The table below lists the lattice parameter a and density of 9 crystals with the Heusler structure, calculated with PET-MAD-S 1.6 in UPET 0.3.1.

| crystal | a (Å) | density (g/cm³) |
|---|---|---|
| LiGa2Rh | 6.02 | 7.59 |
| LiIn2Bi | 7.53 | 6.95 |
| LiGaAg2 | 6.30 | 7.75 |
| LiAlAg2 | 6.29 | 6.66 |
| LiInAg2 | 6.59 | 7.85 |
| LiIn2Pd | 6.56 | 8.08 |
| Ta2GaMo | 6.38 | 13.47 |
| Zn2CuAu | 6.09 | 11.49 |
| TiRu2Si | 5.96 | 8.72 |

Of the crystals listed, Ta2GaMo has the highest density (13.47 g/cm³) and LiAlAg2 the lowest (6.66 g/cm³). The lattice parameter a does not appear to follow the density in any consistent way here.